Table of density, mean nearest-neighbour distance and formation energy for crystals of space group C2/m

The density, mean nearest-neighbour distance and formation energy of 10 crystals of space group C2/m are collected here. Each value is the result of a calculation with PBE in SIESTA.

```
crystal    density (g/cm³)  mean nearest-neighbour distance (Å)  formation energy (eV/atom)
TiTa2W              14.218                                 2.82                     -0.0052
Ga2Pt3Sb2           11.120                                 2.60                     -0.4267
NaLiCO3              2.201                                 1.61                     -1.7542
Al4Ir3               9.319                                 2.54                     -0.4673
In2Si2O7             4.803                                 1.74                     -2.1490
Si2C                 2.779                                 1.83                      0.2362
Li3Cu2Cl5            2.704                                 2.36                     -1.3806
In3Au5Se4            8.327                                 2.66                      0.0106
ZrTi5N6              5.682                                 2.12                     -1.9208
BaPd2As2             7.524                                 2.75                     -0.8000
```

The density ranges from 2.201 g/cm³ for NaLiCO3 to 14.218 g/cm³ for TiTa2W. Crystals with a larger mean nearest-neighbour distance tend to have a higher density as well. Compare Li3Cu2Cl5 with In2Si2O7. With 2.36 Å against 1.74 Å, Li3Cu2Cl5 has the larger mean nearest-neighbour distance. Its density, however, is lower, at 2.704 g/cm³ against 4.803 g/cm³.